This table lists the mean nearest-neighbour distance, band gap and electron affinity of 8 films that contain tellurium, which I calculated with PBEsol in Quantum ESPRESSO 7.5.

```
crystal            crystal structure                    film  mean nearest-neighbour distance (Å)  band gap (eV)  electron affinity (eV)
CaMgTe2(110)                       –  9 Å, Mg at the surface                                 2.91            0.9                    4.18
HgTe(110)                zinc blende                  13.8 Å                                 2.77            0.3                    4.56
Cd2HgTe2Se(11-20)               P3m1                   6.7 Å                                 2.69            1.1                    4.07
HgCdTe2(100)                  Pmn2_1                   9.2 Å                                 2.77            1.2                    4.04
Zn2TeSe(11-20)                   R3m                   4.1 Å                                 2.42            2.4                    3.17
PtTeS(11-20)                    P3m1                   3.8 Å                                 2.29            0.6                    3.95
Cd4HgTe5(100)                   Imm2                   9.2 Å                                 2.77            1.2                    3.98
Zn5Te4Se(100)                    I-4                   4.7 Å                                 2.49            2.0                    3.57
```

I find the largest mean nearest-neighbour distance for CaMgTe2(110) (2.91 Å) and the smallest mean nearest-neighbour distance for PtTeS(11-20) (2.29 Å). As a rule, the electron affinity is larger where the mean nearest-neighbour distance is larger, though not in every case. This does not hold for Cd4HgTe5(100) and Cd2HgTe2Se(11-20): Cd4HgTe5(100) has the larger mean nearest-neighbour distance of the two, 2.77 Å against 2.69 Å, and still the smaller electron affinity, 3.98 eV against 4.07 eV.